The values in the table are not measured but calculated: density, volume per atom and maximum zone-centre phonon frequency without LO shift for 10 crystals of two elements, obtained with CHGNet 0.3.0 in the chgnet package. Keep in mind that the mean atomic mass needs no calculation of this kind, since the formula alone fixes it.

| crystal | density (g/cm³) | volume per atom (Å³) | max. phonon at Γ, no LO shift (cm⁻¹) | mean atomic mass (u) |
|---|---|---|---|---|
| AlAs (zinc blende) | 3.59 | 23.56 | 183 | 51 |
| MnS (NiAs type) | 4.21 | 17.18 | 179 | 43 |
| MnB2 (P6/mmm) | 5.64 | 7.51 | 706 | 26 |
| Co3O4 (Fd-3m) | 5.90 | 9.68 | 431 | 34 |
| TiZn (CsCl type) | 6.02 | 15.62 | 170 | 57 |
| YSn3 (Cu3Au type) | 7.06 | 26.16 | 59 | 111 |
| FeRh (CsCl type) | 9.69 | 13.60 | 105 | 79 |
| HfB2 (P6/mmm) | 11.09 | 9.98 | 768 | 67 |
| AlAu2 (I4/mmm) | 13.51 | 17.25 | 216 | 140 |
| IrRu (WC type) | 17.14 | 14.20 | 148 | 147 |

Of the crystals in the table, IrRu has the highest density, 17.14 g/cm³, and AlAs the lowest, 3.59 g/cm³. As a rule, the density and the mean atomic mass rise together here, although the rule need not hold for every pair. Not every pair follows this. Although MnB2 has a higher density than AlAs (5.64 g/cm³ against 3.59 g/cm³), its mean atomic mass is lower (26 u against 51 u). The volume per atom of AlAs is 23.56 Å³, compared with 7.51 Å³ for MnB2. This difference outweighs the heavier atoms of AlAs, and it explains why AlAs is the less dense crystal.